Calculated density, lattice parameter c and band gap of crystals of space group I4/mcm that contain selenium

Table below has 6 crystals of space group I4/mcm that contain selenium. Columns: density, lattice parameter c and band gap. All values calculated with LDA in GPAW.

```
crystal  density (g/cm³)  c (Å)  band gap (eV)
NaInSe2            5.220   6.67            1.2
LiInSe2            5.296   6.59            1.1
AlTlSe2            6.689   6.25            0.2
InAuSe2            9.211   6.59            0.0
InAgSe2            7.352   6.53            0.0
TlSe               9.019   6.86            0.0
```

As density goes up, band gap mostly goes down. A few rows do not fit. Band gaps here come from LDA. They are usually smaller than measured values.